# Sheets that contain selenium: calculated electron affinity, ionisation energy and band gap

For 11 sheets that contain selenium, the table gives the electron affinity, ionisation energy and band gap as we calculate them with SCAN, using GPAW. All structures have already been relaxed with PBE, and we use them as they are.

```
crystal,electron affinity (eV),ionisation energy (eV),band gap (eV)
GaSe,3.89,6.09,2.198
Hf2SnSeS5,5.55,6.62,1.075
Hf2TiSeS5,5.58,6.25,0.671
InSe,4.51,6.20,1.688
ZrHf2SeS5,5.14,6.46,1.321
AlGaIn2Te2Se2,4.55,5.23,0.680
Pt3Se4S2,4.42,6.19,1.776
MoSe2,4.02,5.54,1.523
Ga3Se2S,3.83,6.21,2.385
MnBiSbSe4,4.72,5.30,0.581
WMoSe2S2,4.13,5.70,1.568
```

Ga3Se2S has the largest band gap in the table, 2.385 eV, and MnBiSbSe4 has the smallest band gap, 0.581 eV. As a tendency, the table pairs a larger band gap with a smaller electron affinity. Hf2SnSeS5 and MnBiSbSe4 go against this tendency. The band gap of Hf2SnSeS5 is larger (1.075 eV against 0.581 eV), yet its electron affinity is larger (5.55 eV against 4.72 eV). The mean band gap comes to 1.022 eV for the 3 crystals that contain hafnium and to 1.550 eV for the others.